For 13 crystals of space group R-3m, the density of states near the Fermi level and Fermi velocity were calculated with LDA in FLEUR. The values are given below. Relaxation of the structures had been done with PBE in advance. Mean atomic masses are taken from the formulas, not from the calculations.

```
crystal  DOS within 0.2 eV of the Fermi level (states/eV per atom)  mean Fermi velocity (×10⁵ m/s)  mean atomic mass (u)
Cd2SbI                                                         0.3                            6.84                118.37
HfMoC2                                                         0.3                            4.97                 74.62
Hg2PBr                                                         0.3                            6.08                128.01
GaCd3                                                          0.4                            9.23                101.74
In2PCl                                                         0.4                            5.29                 74.02
MnCuS2                                                         0.5                            4.19                 45.65
ZrVC2                                                          0.5                            3.91                 41.55
Ti2C                                                           0.6                            2.85                 35.91
NbMn                                                           1.0                            4.43                 73.92
TiAl                                                           1.1                            2.81                 37.42
CoAg                                                           1.3                            2.99                 83.40
NiPt                                                           1.7                            3.09                126.89
KDyS2                                                          3.7                            0.18                 66.43
```

A tendency is seen for the Fermi velocity to be lower in crystals whose density of states near the Fermi level is higher. Against the tendency, the Fermi velocity of GaCd3 is higher than that of HfMoC2 (9.23 ×10⁵ m/s against 4.97 ×10⁵ m/s), although GaCd3 has the higher density of states near the Fermi level (0.4 states/eV per atom against 0.3 states/eV per atom). Of all entries, the Fermi velocity is highest for GaCd3, at 9.23 ×10⁵ m/s, and lowest for KDyS2, at 0.18 ×10⁵ m/s.